**Calculated transverse speed of sound, bulk modulus and net spin moment per atom for crystals that contain vanadium**

We take 14 crystals that contain vanadium and compare their transverse speed of sound, bulk modulus and net spin moment per atom, calculated with PBE using the unnamed code.

```
crystal          structure  transverse speed of sound (km/s)  bulk modulus (GPa)  net moment per atom (μB)
VFeB2                 Amm2                              5.55              264.58                     0.439
V2MnCdO7                C2                              2.18               81.04                     0.455
YVO3      cubic perovskite                              2.99              136.12                     0.230
Ba3V2O7             I4/mmm                              3.11              111.40                     0.159
TiVW2O8               Immm                              3.92              220.22                     0.203
VO2                 rutile                              5.04              226.30                     0.333
V2Mn2O7               C2/m                              2.99              100.33                     0.909
VN               rock salt                              5.14              316.27                     0.000
HfVO4               I4_1md                              3.70              203.76                     0.167
VCo2Si             Heusler                              3.59              220.56                     0.743
VO2                 P2_1/c                              4.46              210.54                     0.333
Ti3VO8                  Cm                              3.94              170.51                     0.083
VO2               fluorite                              4.55              259.18                     0.333
VBO3                  R-3c                              4.84              187.80                     0.400
```

- VFeB2 has the highest transverse speed of sound in the table, 5.55 km/s, while V2MnCdO7 has the lowest, 2.18 km/s.
- On the whole, the crystals with a higher bulk modulus are also the ones with a higher transverse speed of sound.
- Compare VCo2Si and VBO3. The bulk modulus of VCo2Si is higher (220.56 GPa against 187.80 GPa), but its transverse speed of sound is lower (3.59 km/s against 4.84 km/s).
- Split the table: the 11 crystals that contain oxygen average 3.79 km/s in transverse speed of sound, the remaining ones 4.76 km/s.